The electron affinity and minimum direct gap of 7 films with (100) faces were calculated with optB86b-vdW in VASP 6.6.1 and are gathered in the table that follows. Structural relaxation was done separately, with r2SCAN, prior to the calculations reported here.

```
crystal,crystal structure,film,electron affinity (eV),minimum direct gap (eV)
Li2MgZrO4(100),I-4m2,10.5 Å,2.280,3.135
Si3Ge(100),Pmn2_1,"7.8 Å, H-capped",3.237,2.088
SnPb2Se3(100),I4/mmm,4.3 Å,3.590,1.360
BaZn2P2(100),I4/mmm,7.9 Å,3.591,0.374
Si3GeSn2(100),Imm2,"8.2 Å, H-capped",3.897,0.642
IrSnSe(100),P2_1/c,11.8 Å,4.232,0.380
B3Sb2As(100),Imm2,7.2 Å,4.738,0.507
```

As a rule, though with exceptions, a crystal whose electron affinity is larger has a smaller minimum direct gap. Compare B3Sb2As(100) with BaZn2P2(100). The former has the larger electron affinity, 4.738 eV against 3.591 eV, but its minimum direct gap is larger, 0.507 eV against 0.374 eV.